For 6 crystals that contain niobium, the table gives the density of states near the Fermi level, volume per atom and formation energy, all calculated in VASP at the SCAN level. Whether every one of these crystals can be made is not something these calculations show. A few exist only on paper.

| crystal | structure | DOS within 0.2 eV of the Fermi level (states/eV per atom) | volume per atom (Å³) | formation energy (eV/atom) |
|---|---|---|---|---|
| Nb4W5 | P-3m1 | 0.50 | 16.5 | -0.042 |
| NbMo3N4 | P2/m | 0.47 | 10.2 | -0.620 |
| NbWSi2Ge2 | P4mm | 0.25 | 14.7 | -0.225 |
| TiNbCN | R3m | 0.34 | 10.4 | -1.253 |
| Nb3Sn | Cu3Au type | 0.93 | 18.8 | -0.176 |
| SrNb2PbO6 | P4/mmm | 0.33 | 13.5 | -2.587 |

On the whole, a higher formation energy goes along with a larger volume per atom in this table. NbMo3N4 and SrNb2PbO6 go against the trend. With -0.620 eV/atom against -2.587 eV/atom, NbMo3N4 has the higher formation energy, yet its volume per atom of 10.2 Å³ is smaller than the 13.5 Å³ of SrNb2PbO6. Nb3Sn comes out on top for volume per atom with 18.8 Å³, while NbMo3N4 sits at the bottom with 10.2 Å³.